Listed below are 14 crystals that contain nitrogen together with their density and volume per atom. These values were obtained from calculations with r2SCAN performed in VASP. The column for the mean atomic mass was determined by the formula of each compound, not by the calculations.

| crystal | structure | mean atomic mass (u) | density (g/cm³) | volume per atom (Å³) |
|---|---|---|---|---|
| TaN | NiAs type | 97.5 | 15.0 | 10.8 |
| HfN | NiAs type | 96.2 | 13.9 | 11.5 |
| Ga2AsN | R3m | 57.1 | 5.7 | 16.8 |
| MgIn2N2 | R-3m | 56.4 | 6.4 | 14.6 |
| CdSiN2 | P-4m2 | 42.1 | 5.9 | 11.8 |
| GaN | P3m1 | 41.9 | 5.2 | 13.5 |
| AlGa2N3 | I4/mmm | 34.7 | 6.4 | 9.0 |
| TiNCl | Pmmn | 32.4 | 3.1 | 17.3 |
| GaAl3N4 | P-4m2 | 25.8 | 4.0 | 10.7 |
| ScAl3N4 | P1 | 22.7 | 3.4 | 11.2 |
| AlN | P1 | 20.5 | 3.3 | 10.4 |
| AlN | Cm | 20.5 | 3.3 | 10.4 |
| Si3N4 | I-43d | 20.0 | 3.5 | 9.6 |
| BN | zinc blende | 12.4 | 3.5 | 5.9 |

Of the crystals in the table, TaN had the highest density, at 15.0 g/cm³, and TiNCl the lowest, at 3.1 g/cm³. The mean atomic mass and the density tended to rise together: where the mean atomic mass was higher, the density was usually higher as well. A comparison of TiNCl and Si3N4 gave a contrary result: TiNCl had a higher mean atomic mass (32.4 u, against 20.0 u for Si3N4), but its density was lower (3.1 g/cm³, against 3.5 g/cm³). The density difference between TiNCl and Si3N4 arose from the space per atom: the atoms of TiNCl occupied 17.3 Å³ and those of Si3N4 9.6 Å³, which more than offset the greater mean atomic mass of TiNCl. Ga2AsN and AlGa2N3 also departed from the tendency: the mean atomic mass of Ga2AsN was higher (57.1 u compared with 34.7 u), but its density (5.7 g/cm³) was lower than the density of AlGa2N3 (6.4 g/cm³). The lower density of Ga2AsN despite its heavier atoms followed from their larger volume per atom: 16.8 Å³ for Ga2AsN and 9.0 Å³ for AlGa2N3.